For 11 magnesium-doped crystals, the change in volume per atom and distance to the site's neighbours were calculated with PET-OMat-S using UPET 0.3.1, and the results are given below.

| crystal | crystal structure | defect | change in volume (%) | mean distance to neighbours (Å) |
|---|---|---|---|---|
| K2TaNbO6 | Fm-3m | Mg-doped, cell of 30 atoms | -0.579 | 2.78 |
| GaP | zinc blende | Mg-doped, cell of 32 atoms | 1.214 | 2.49 |
| SiSn | P3m1 | Mg-doped, cell of 36 atoms | 0.005 | 2.67 |
| K2NiF4 | I4/mmm | Mg-doped, cell of 28 atoms | -0.168 | 2.02 |
| Ga2PN | P3m1 | Mg-doped, cell of 36 atoms | 0.057 | 2.00 |
| GaCuSe2 | I-42d | Mg-doped, cell of 32 atoms | 2.111 | 2.58 |
| Au | fcc | Mg-doped, cell of 27 atoms | -0.173 | 2.91 |
| Zn2CdO3 | P3m1 | Mg-doped, cell of 36 atoms | -0.040 | 2.02 |
| Zn3Al5 | P2/m | Mg-doped, cell of 32 atoms | 1.201 | 2.88 |
| ZnHgS2 | Cm | Mg-doped, cell of 36 atoms | -0.779 | 2.51 |
| Al2PN | P3m1 | Mg-doped, +1% biaxial strain in the (0001) plane, cell of 36 atoms | 1.181 | 2.03 |

At 2.111 %, the change in volume per atom of Mg-doped GaCuSe2 is the largest in the table. The smallest is that of Mg-doped ZnHgS2, at -0.779 %. Here the change in volume per atom shows no consistent relation to the distance to the site's neighbours. The mean change in volume per atom is 1.127 % for the 3 crystals that contain gallium and 0.081 % for the others. Mg-doped K2NiF4 and Mg-doped Al2PN have nearly the same distance to the site's neighbours, 2.02 Å and 2.03 Å, but clearly different changes in volume per atom, -0.168 % and 1.181 %.